## Films that contain antimony: band gap and mean nearest-neighbour distance

Calculations with PBEsol in SIESTA give the band gap and mean nearest-neighbour distance shown here. The set holds 8 films that contain antimony.

```
crystal            crystal structure                     film  band gap (eV)  mean nearest-neighbour distance (Å)
Cd3Sb2(111)                        –  13 Å, Sb at the surface            0.0                                 3.08
YSb(001)                   rock salt                   15.3 Å            0.0                                 3.02
SnSb2(10-11)                       –  11 Å, Sn at the surface            0.0                                 2.92
InSb2(10-11)                       –  11 Å, In at the surface            0.0                                 2.88
Au3Sn8Sb4(001)                     –  10 Å, Sb at the surface            0.0                                 2.82
Li2Au2SnSb(10-10)                  –   8 Å, Sb at the surface            0.0                                 2.76
TlSbPBr(11-20)                   R3m                    4.0 Å            1.0                                 2.74
SrCuSb(11-20)               P6_3/mmc                    4.5 Å            1.2                                 2.71
```

At the top of the range is Cd3Sb2(111), with the largest mean nearest-neighbour distance: 3.08 Å. At the bottom is SrCuSb(11-20), with 2.71 Å. In most cases, the band gap is smaller when the mean nearest-neighbour distance is larger. This is a tendency, not a law.